### Elastic constant C12 and shear modulus of crystals of three elements

Using VASP at the AM05+U level, we obtain the elastic constant C12 and shear modulus for 6 crystals of three elements. The table below summarizes them.

```
crystal         structure  C12 (GPa)  shear modulus (GPa)
CaTiO3   cubic perovskite      94.21                108.8
ScNiSb       half-Heusler      63.02                 70.1
LuNiSb       half-Heusler      52.93                 65.2
Sr3NiO4             Pm-3m      49.48                 61.6
YNiSb        half-Heusler      45.65                 59.7
NbAg3S4             P-43m      10.59                 15.1
```

Among these crystals, CaTiO3 has the highest elastic constant C12, 94.21 GPa, and NbAg3S4 the lowest, 10.59 GPa. The shear modulus and the elastic constant C12 rank the crystals identically, with no exception.